# A look at band gaps in crystals that contain germanium

For 11 crystals that contain germanium, we calculated the band gaps. The calculations used PBE0@PBE and were carried out in GPAW. A separate method, r2SCAN, was used to relax the structures first. The mean atomic mass is not a computed result. It follows directly from each formula.

| crystal | band gap (eV) | mean atomic mass (u) |
|---|---|---|
| Si3GeSeN4O (P1) | 5.68 | 30.79 |
| ZrSi3Ge2N8 (C2) | 4.03 | 30.91 |
| SiGeO4 (Pc) | 7.13 | 27.45 |
| Hf3Ge3N8 (Pm) | 3.28 | 61.82 |
| Ge2N2O (Cmc2_1) | 5.07 | 37.85 |
| Si2GeSnO8 (P-1) | 5.26 | 31.29 |
| Cd2GeSn2O8 (C2/m) | 2.94 | 50.99 |
| Ge2Bi2Te3S2 (Cm) | 1.72 | 112.24 |
| Os2Ge3 (P-4c2) | 2.02 | 119.67 |
| GeSn3O8 (Pmmm) | 3.30 | 46.40 |
| Mg2CdGe3O6 (Cm) | 3.00 | 39.58 |

- There is a clear tendency here. The mean atomic mass is usually lower when the band gap is larger.
- Hf3Ge3N8 and Cd2GeSn2O8 go against this tendency. Hf3Ge3N8 has the larger band gap, 3.28 eV against 2.94 eV. Yet its mean atomic mass is higher, 61.82 u against 50.99 u.
- The mean band gap comes to 5.53 eV for the 4 crystals that contain silicon. It comes to 3.05 eV for all the others.